Computed minimum direct gap and effective hole mass for crystals of space group C2/c

We calculated the minimum direct gap and effective hole mass of 18 crystals of space group C2/c using r2SCAN as implemented in VASP 6.6.1, and the results are collected in the following table.

| crystal | minimum direct gap (eV) | hole mass (mₑ) |
|---|---|---|
| Sr3Si2As4 | 1.2 | 0.4 |
| VAg3O4 | 1.4 | 1.2 |
| Cd2As3I | 1.5 | 0.5 |
| KSbS2 | 1.9 | 0.9 |
| SiGe | 0.9 | 0.2 |
| Sc3InN4 | 1.5 | 0.6 |
| YNbO4 | 4.3 | 1.8 |
| YTaS4 | 1.0 | 0.4 |
| NaSbO2 | 1.8 | 0.9 |
| NaAlSi2O6 | 6.4 | 2.6 |
| ScAlO3 | 4.5 | 0.9 |
| K2Sn2Se5 | 1.5 | 1.0 |
| YSc2N3 | 1.1 | 0.4 |
| AgSbS2 | 1.7 | 1.1 |
| CsGaS2 | 3.8 | 2.2 |
| Si2GeO6 | 4.6 | 2.3 |
| GaCuW2O8 | 1.0 | 2.5 |
| Sr3Si2Sb4 | 0.8 | 0.3 |

Across the table, the effective hole mass generally follows the minimum direct gap: where the minimum direct gap is larger, the effective hole mass is usually larger too. For KSbS2 and GaCuW2O8 the tendency does not hold. With 1.9 eV, the minimum direct gap of KSbS2 is larger than the 1.0 eV of GaCuW2O8, yet its effective hole mass, 0.9 mₑ, is smaller than 2.5 mₑ.